For each of 16 crystals of space group I-42m that contain tellurium, the table gives the effective hole mass, lattice parameter a and band gap, computed with r2SCAN using the unnamed code.

```
crystal     hole mass (mₑ)  a (Å)  band gap (eV)
MgCu2GeTe4             0.2   6.17           0.36
Ga4GeSb2Te             0.1   6.05           0.49
LiGa2CuTe4             0.3   6.05           0.50
AlAgHg2Te4             0.2   6.47           0.51
Al2CuAgTe4             0.3   6.09           1.01
Zn2AlAuTe4             0.2   6.19           1.24
Al4GeSb2Te             0.2   6.08           1.33
Mg2ZnHgTe4             0.3   6.41           1.46
Zn2AlAgTe4             0.3   6.23           1.58
Zn2AlCuTe4             0.3   6.08           1.64
K2AlInTe4              0.7   8.70           1.70
NaZn2AlTe4             0.4   6.43           1.72
Mg2GaAgTe4             0.4   6.43           1.73
Zn4TeSe2S              0.3   5.71           1.88
Ca2AlAgTe4             2.2   6.64           2.02
Mg2AlAgTe4             0.5   6.43           2.31
```

- Where the effective hole mass is larger, the band gap is usually larger as well.
- One pair that breaks the pattern is LiGa2CuTe4 and Al4GeSb2Te. Although LiGa2CuTe4 has a larger effective hole mass (0.3 mₑ, compared with 0.2 mₑ for Al4GeSb2Te), its band gap is smaller (0.50 eV, compared with 1.33 eV).
- The same thing happens with K2AlInTe4 and Zn4TeSe2S, whose effective hole masses are 0.7 mₑ and 0.3 mₑ respectively. Despite the larger effective hole mass, K2AlInTe4 ends up with a band gap of 1.70 eV, which is smaller than the 1.88 eV of Zn4TeSe2S.
- The series Zn2AlCuTe4 1.64 eV, Zn2AlAgTe4 1.58 eV, Zn2AlAuTe4 1.24 eV shows the band gap decreasing steadily as one element is swapped for the next one down its group.
- Those 3 crystals that contain germanium come out at 0.73 eV for the mean band gap, and the remaining crystals at 1.48 eV.
- The band gap spans the range from 0.36 eV for MgCu2GeTe4 to 2.31 eV for Mg2AlAgTe4.

Calculations of this kind cannot tell us whether all of these crystals can actually be made, and some of them exist only on paper.